# Lattice parameter b and volume per atom of crystals of space group P2/m that contain sulfur

Calculation setup: LDA, code SIESTA 5.4.2. The table gives lattice parameter b and volume per atom for 8 crystals of space group P2/m that contain sulfur.

```
crystal    b (Å)  volume per atom (Å³)
Ge8Se5S3    3.89                20.883
ZrPtSe2S2   3.66                20.810
HfPtSe2S2   3.63                20.743
Ga4Se3S3    3.60                19.856
ZrPtS4      3.58                18.709
GeSnS4      3.54                20.204
TiPtSe2S2   3.51                19.367
ZrHfTi2S8   3.46                19.131
```

Lattice parameter b ranges from 3.46 Å for ZrHfTi2S8 to 3.89 Å for Ge8Se5S3. Crystals with a larger volume per atom tend to have a larger lattice parameter b as well, though not without exceptions.

TiPtSe2S2 goes against this: its volume per atom is larger than that of ZrPtS4 (19.367 Å³ against 18.709 Å³), yet its lattice parameter b is smaller (3.51 Å against 3.58 Å). The substitution series TiPtSe2S2 3.51 Å, ZrPtSe2S2 3.66 Å, HfPtSe2S2 3.63 Å shows no steady direction in lattice parameter b. As a rule, LDA volumes are slightly below the measured ones, so the densities are slightly above.